Calculated elastic constant C44 and Fermi velocity for 13 crystals of three elements are tabulated here. Method: PBEsol, program: unnamed code.

```
crystal  structure  C44 (GPa)  mean Fermi velocity (×10⁵ m/s)
LiNi2Sn    Heusler       79.3                           5.323
ZrWN          P3m1      109.4                           6.305
In2AsP       P-4m2       37.8                           9.478
Al2CuRu     P4/mmm      108.8                           6.527
InAu2Pd     P4/mmm       39.4                           6.830
TiTaSi2     P4/mmm       17.2                           4.160
In2CoCu    Heusler       64.9                           5.457
TaNbAg2     P4/mmm       95.5                           4.947
TiAl2W      P4/mmm      112.0                           3.453
Al2CuRh    Heusler      104.8                           8.516
Ti2InW      P4/mmm       81.5                           3.368
SrCd2Ag     P4/mmm       29.7                           5.658
FeCo2Pb    Heusler       53.9                           1.768
```

No clear link between the elastic constant C44 and the Fermi velocity is visible here. The mean elastic constant C44 is 108.5 GPa among the 3 crystals that contain aluminium and 60.9 GPa among the rest. Of all entries, TiAl2W has the highest elastic constant C44 at 112.0 GPa, while TiTaSi2 has the lowest at 17.2 GPa.